The band gaps given here for 6 crystals of space group P2_1/m that contain gallium were obtained by calculation, with PBE as the method and VASP as the code. While the other values are calculated, the mean atomic mass is simply obtained from the chemical formula.

| crystal | band gap (eV) | mean atomic mass (u) |
|---|---|---|
| BeAlGaO4 | 3.4 | 24 |
| BeGa2O4 | 2.6 | 30 |
| Mg2Ga2O5 | 2.5 | 30 |
| ScGaInN3 | 1.4 | 45 |
| Ga2AsP | 0.4 | 61 |
| Al3Ga | 0.0 | 38 |

Across the table, crystals with a higher mean atomic mass mostly have a smaller band gap, although the link is not strict. A counterexample appears with ScGaInN3 and Al3Ga: with 45 u against 38 u, ScGaInN3 has the higher mean atomic mass, and still its band gap is larger, at 1.4 eV compared with 0.0 eV.

Band gaps calculated with PBE are usually smaller than measured ones.